### Calculation of net spin moment per atom and density of states near the Fermi level for films that contain iron

For 11 films that contain iron, the net spin moment per atom and density of states near the Fermi level were calculated with r2SCAN using VASP, and the values are given below. Relaxation of the crystal structures was carried out earlier with PBEsol.

| crystal | crystal structure | film | net moment per atom (μB) | DOS within 0.2 eV of the Fermi level (states/eV per atom) |
|---|---|---|---|---|
| Fe2BiAs3(100) | – | 10 Å, Bi at the surface | 0.4 | 0.57 |
| CsFe2As2(101) | I4/mmm | 10.8 Å | 0.7 | 0.41 |
| FeSn2(101) | I4/mcm | 6.1 Å | 0.8 | 0.57 |
| FeBi2(101) | I4/mcm | 8.7 Å | 0.9 | 0.72 |
| FeGe(001) | P2_13 | 9.2 Å | 1.0 | 0.68 |
| FeRu2Sn(110) | Heusler | 8.7 Å | 1.1 | 0.64 |
| Fe2Si(11-20) | P-3m1 | 5.8 Å | 1.4 | 0.75 |
| Fe2Ni(110) | Cmme | 5.8 Å | 2.2 | 0.77 |
| MnFe(110) | CsCl type | 5.9 Å | 2.4 | 0.94 |
| MnFe2(001) | I4/mmm | 5.3 Å | 3.0 | 0.70 |
| Mn3Fe4(0001) | R-3m | 5.6 Å | 3.1 | 0.77 |

The highest density of states near the Fermi level in the table is found for MnFe(110) (0.94 states/eV per atom), the lowest for CsFe2As2(101) (0.41 states/eV per atom). A tendency is seen for the density of states near the Fermi level to rise with the net spin moment per atom: a larger net spin moment per atom mostly goes with a higher density of states near the Fermi level. This tendency is not followed by FeRu2Sn(110) and FeBi2(101). Although FeRu2Sn(110) has the larger net spin moment per atom (1.1 μB, compared with 0.9 μB for FeBi2(101)), its density of states near the Fermi level of 0.64 states/eV per atom is lower than the 0.72 states/eV per atom of FeBi2(101).